Calculated density of states near the Fermi level and work function for films that contain boron

The table lists density of states near the Fermi level and work function for 15 films that contain boron. All values were calculated with r2SCAN in GPAW 26.7.0. The crystal structures come from an earlier relaxation with PBEsol.

\begin{tabular}{lrrrr}
\hline
crystal & crystal structure & film & DOS within 0.2 eV of the Fermi level (states/eV per atom) & work function (eV) \\
\hline
TiB(001) & Pnma & 4.5 Å & 0.87 & 3.909 \\
LuNi2B2C(100) & I4/mmm & 3.4 Å & 0.49 & 4.587 \\
ZrBeB(11-20) & – & 8 Å, Be at the surface & 0.45 & 3.777 \\
V3B4(100) & Immm & 7.4 Å & 0.39 & 4.588 \\
Co2MoB4(001) & – & 12 Å, Co at the surface & 0.34 & 5.078 \\
ScB2(10-11) & P6/mmm & 10.7 Å & 0.32 & 3.788 \\
AlBPN(010) & Cm & 4.6 Å & 0.30 & 4.353 \\
CaGeBP(100) & – & 8 Å, Ge at the surface & 0.25 & 3.734 \\
CoNiMoB4(001) & – & 12 Å, Ni at the surface & 0.25 & 5.021 \\
MgB2(10-11) & – & 11 Å, Mg at the surface & 0.23 & 3.496 \\
Mg3Al2B10(10-11) & – & 11 Å, Al at the surface & 0.22 & 4.355 \\
Mg3Sc2B10(10-11) & – & 11 Å, Sc at the surface & 0.21 & 3.713 \\
ZrB12(001) & Fm-3m & 7.4 Å & 0.20 & 5.431 \\
RhB(10-10) & NiAs type & 11.6 Å & 0.18 & 4.394 \\
Mg3Au2B10(10-11) & – & 11 Å, Au at the surface & 0.15 & 4.566 \\
\hline
\end{tabular}

The work function of ZrB12(001) is 5.431 eV, the largest here. The work function of MgB2(10-11) is 3.496 eV, the smallest here. Work function says little about density of states near the Fermi level in this set. No clear pattern shows. Compare LuNi2B2C(100) with Mg3Au2B10(10-11). Work function: 4.587 eV and 4.566 eV, nearly the same. Density of states near the Fermi level: 0.49 states/eV per atom and 0.15 states/eV per atom, clearly different.